Calculations with PBE+D3 in Quantum ESPRESSO 7.5 provided the minimum direct gaps of 6 crystals that contain carbon, which are presented in the following table. All structures were first relaxed using PBEsol, and the present calculations were performed on these relaxed structures. Unlike the other columns, the mean atomic mass is not a result of the calculations but is obtained from the formula of each crystal.

```
crystal  structure  mean atomic mass (u)  minimum direct gap (eV)
CO2         P6_222                  14.7                      6.4
KCaCO3F      P-6m2                  22.6                      4.5
Si3GeC4       Amm2                  25.6                      1.5
Si3SnC4       Amm2                  31.4                      1.3
BaCO3         C2/m                  39.5                      4.4
Si3PbC4       Amm2                  42.4                      1.2
```

The minimum direct gap ranges from 1.2 eV for Si3PbC4 to 6.4 eV for CO2. On the whole, a larger minimum direct gap is accompanied by a lower mean atomic mass. An exception is BaCO3. Its minimum direct gap (4.4 eV) is larger than that of Si3GeC4 (1.5 eV), yet its mean atomic mass, 39.5 u, is higher than the 25.6 u of Si3GeC4.